With rVV10 in the unnamed code, we calculate the band gap and layer spacing of 13 sheets that contain germanium and list them below.

| crystal | form | band gap (eV) | layer spacing (Å) |
|---|---|---|---|
| CdGeSe3 | 2 layers | 0.00 | 8.829 |
| GeBi2Te3Se | parallel, Se over Bi | 0.00 | 14.420 |
| Ge2BrN | 2 layers | 1.05 | 10.706 |
| GePbI2Br2 | 2 layers | 1.95 | 6.653 |
| GeBiTe3 | 4 layers | 0.19 | 7.167 |
| Si6GeSn2PbC6 | 2 layers | 0.00 | 14.689 |
| GeSb2Te2Se2 | 2 layers | 0.00 | 13.678 |
| Ga2GeTe4 | 2 layers | 0.00 | 13.569 |
| Ge4NClF4 | 2 layers | 1.55 | 5.274 |
| ScGe2SbS5 | parallel, S over S | 0.00 | 16.117 |
| GeSnSb4Te8 | 2 layers | 0.00 | 14.213 |
| Ge3SnI8 | 3 layers | 1.74 | 6.964 |
| GeSe | 4 layers | 0.96 | 5.628 |

The band gap and the layer spacing mostly move in opposite directions in this table. Compare Ge2BrN and GeBiTe3. The band gap of Ge2BrN is larger, 1.05 eV against 0.19 eV, but its layer spacing is larger: 10.706 Å against 7.167 Å. Likewise, GePbI2Br2 has a larger band gap than Ge4NClF4 (1.95 eV against 1.55 eV), and still its layer spacing of 6.653 Å is larger than the 5.274 Å we compute for Ge4NClF4. The 3 crystals that contain antimony have a mean layer spacing of 14.669 Å, while the others average 9.390 Å. Of all entries, ScGe2SbS5 shows the largest layer spacing (16.117 Å), while Ge4NClF4 shows the smallest layer spacing (5.274 Å).